Films with (001) faces that contain oxygen and their calculated band gap and electron affinity

For 14 films with (001) faces that contain oxygen, the table reports band gap and electron affinity as obtained from calculations with HSE06@PBE. These calculations were carried out in GPAW 26.7.0. The crystal structures were relaxed beforehand with PBE.

```
crystal       crystal structure                    film  band gap (eV)  electron affinity (eV)
ZnP2O6(001)                C2/c                   9.5 Å            4.3                   4.338
HfO2(001)                     –  8 Å, Hf at the surface            4.8                   1.694
Ag2CO3(001)              P2_1/m                  15.0 Å            2.1                   5.151
GaBiO3(001)                C2/m                  13.8 Å            3.2                   2.915
Li2CO3(001)                C2/c                  11.5 Å            6.8                   0.721
MgGeO3(001)                C2/c                   7.7 Å            3.5                   4.279
Al4GeO8(001)               C2/m                   7.6 Å            3.4                   4.526
ZrHfO4(001)              P2_1/c                   8.1 Å            5.1                   2.477
HfGeO4(001)              I4_1/a                   8.0 Å            5.3                   3.553
HfSnO4(001)                P2/c                   7.9 Å            3.8                   3.448
ZrO2(001)                P2_1/c                   5.3 Å            5.8                   2.447
AlGaO3(001)                C2/m                  16.8 Å            3.2                   5.158
AlPO4(001)                 P2_1                  13.5 Å            6.4                   2.845
Ga2O3(001)                 C2/m                  11.4 Å            2.6                   5.565
```

At 6.8 eV, the band gap of Li2CO3(001) is the largest in the set. At 2.1 eV, that of Ag2CO3(001) is the smallest. Where the electron affinity is larger, the band gap is usually smaller. ZnP2O6(001) runs against this tendency when compared with GaBiO3(001). Its electron affinity is larger, with 4.338 eV as opposed to 2.915 eV. Its band gap, however, is larger, with 4.3 eV as opposed to 3.2 eV. Averaged over the 3 crystals that contain gallium, the band gap is 3.0 eV. For the rest of the table the mean is 4.7 eV.